The table below lists the effective electron mass and band gap of 7 sheets that contain selenium, calculated with GLLB-SC in GPAW 26.7.0. Structural relaxation was done separately, with PBE, prior to the calculations reported here.

| crystal | electron mass (mₑ) | band gap (eV) |
|---|---|---|
| BiSb3Se6 | 0.14 | 1.2 |
| ScBiSb2Te4Se2 | 0.18 | 1.5 |
| SnSeS | 0.37 | 1.8 |
| ZrSe2 | 0.41 | 1.3 |
| Mo4Te4Se3S | 0.62 | 1.8 |
| Mo4Te4SeS3 | 0.66 | 1.6 |
| Cu2WSe2S2 | 1.14 | 2.2 |

No crystal here exceeds Cu2WSe2S2 in effective electron mass, and none falls below BiSb3Se6, whose value of 0.14 mₑ compares with 1.14 mₑ for Cu2WSe2S2. There is a broad tendency for the effective electron mass to follow the band gap, so that a larger band gap mostly comes with a larger effective electron mass.

Compare SnSeS with Mo4Te4SeS3. The former has the larger band gap, 1.8 eV against 1.6 eV, but its effective electron mass is smaller, 0.37 mₑ against 0.66 mₑ. The 4 crystals that contain sulfur have a mean effective electron mass of 0.70 mₑ, while the remaining ones average 0.24 mₑ.